Calculated density of states near the Fermi level and formation energy of crystals that contain iron

Below are r2SCAN values of density of states near the Fermi level and formation energy for 16 crystals that contain iron, all calculated with the unnamed plane-wave code.

| crystal | DOS within 0.2 eV of the Fermi level (states/eV per atom) | formation energy (eV/atom) |
|---|---|---|
| MnFe3 (P-6m2) | 1.2 | 0.5941 |
| Mn2FeNi (P4/mmm) | 1.3 | 0.4548 |
| Nb2Fe3Mo (R-3m) | 1.3 | 0.2168 |
| Fe6Ge2C (P-62m) | 0.4 | 0.0757 |
| Fe3As (P6_3/mmc) | 0.5 | -0.0252 |
| FeCuSi4 (R-3m) | 0.3 | -0.0317 |
| Fe7Co (Cmmm) | 0.6 | -0.0646 |
| Fe6Ge2B (P-62m) | 0.4 | -0.1043 |
| FeNi3 (Cu3Au type) | 0.6 | -0.1308 |
| GaFeCo2 (Heusler) | 0.4 | -0.2685 |
| FeCu3Se2S2 (Cmm2) | 0.4 | -0.3445 |
| Sc2Zn4FeGe2 (I4/mmm) | 0.3 | -0.3580 |
| BiFeO3 (cubic perovskite) | 0.4 | -1.2068 |
| LaFeAsO (P4/nmm) | 0.5 | -1.8410 |
| BaYFe2O5 (P4/mmm) | 0.2 | -2.5208 |
| MnFeF6 (R-3) | 0.2 | -2.6654 |

MnFeF6 sits at the bottom of the formation energy range with -2.6654 eV/atom, and MnFe3 at the top with 0.5941 eV/atom. The formation energy is usually higher where the density of states near the Fermi level is higher. Exceptions exist. One is LaFeAsO, whose density of states near the Fermi level of 0.5 states/eV per atom is higher than the 0.3 states/eV per atom of FeCuSi4, while its formation energy of -1.8410 eV/atom is lower than the -0.0317 eV/atom of FeCuSi4. FeNi3 and Fe6Ge2C likewise deviate from the trend. With 0.6 states/eV per atom, the density of states near the Fermi level of FeNi3 is higher than the 0.4 states/eV per atom of Fe6Ge2C, but the formation energy of FeNi3 is lower: -0.1308 eV/atom against 0.0757 eV/atom.